The table lists the density of states near the Fermi level, density and volume per atom of 10 crystals of space group Im-3m, calculated with r2SCAN in VASP.

```
crystal   DOS within 0.2 eV of the Fermi level (states/eV per atom)  density (g/cm³)  volume per atom (Å³)
Hg4Pt                                                          0.18           13.222                25.054
Ag4Pt                                                          0.24            9.376                22.193
TeS3                                                           0.57            4.481                20.732
Ta7Nb                                                          1.32           15.545                18.154
MnGa4                                                          0.29            6.492                17.078
In4Ni3Ag                                                       0.37            9.460                16.308
Ga4CoIr3                                                       0.27           14.043                13.517
Al4RhRu3                                                       0.65            8.042                13.268
AlNi4Ge3                                                       0.38            8.130                12.245
Fe7Co                                                          0.67            8.079                11.557
```

Ta7Nb has the highest density in the table, 15.545 g/cm³, and TeS3 the lowest, 4.481 g/cm³. Across these crystals, the volume per atom does not follow the density in any clear way. To find the density, we divide the mean atomic mass (in u) by the volume per atom (in Å³) and multiply by 1.6605, which yields g/cm³.